## Calculated volume per atom and formation energy of crystals that contain yttrium

Table 1 lists the volume per atom and formation energy of 11 crystals that contain yttrium, calculated at the MACE-MPA-0 level with MACE. Mean atomic masses were taken from the formulas and are not results of the calculations.

```
crystal      structure  mean atomic mass (u)  volume per atom (Å³)  formation energy (eV/atom)
YSc2Al2N5          R3m                  30.3                  10.9                      -1.504
Y4Sc2AlInN8         Pm                  43.7                  12.9                      -1.379
Y2TaSbO8            Cm                  50.7                  13.5                      -2.914
CaYScO4           I4mm                  34.0                  13.7                      -3.331
Y2SiGeO7            Pm                  35.5                  13.8                      -3.059
Y2Ge2O7           C2/m                  39.6                  14.5                      -2.767
YBiO3            P-3m1                  69.2                  14.8                      -2.470
LaYO3             R-3c                  55.2                  15.8                      -3.564
YNbO4             C2/m                  41.0                  15.9                      -3.196
YTaSiGe             Pc                  92.6                  18.6                      -0.463
RbYMg4As4         P2/m                  57.1                  24.9                      -0.749
```

With few exceptions, the mean atomic mass is higher where the volume per atom is larger. One departure from this trend involves Y2SiGeO7 and Y4Sc2AlInN8: although the volume per atom of Y2SiGeO7 is larger (13.8 Å³ versus 12.9 Å³), its mean atomic mass, 35.5 u, is lower than that of Y4Sc2AlInN8, 43.7 u.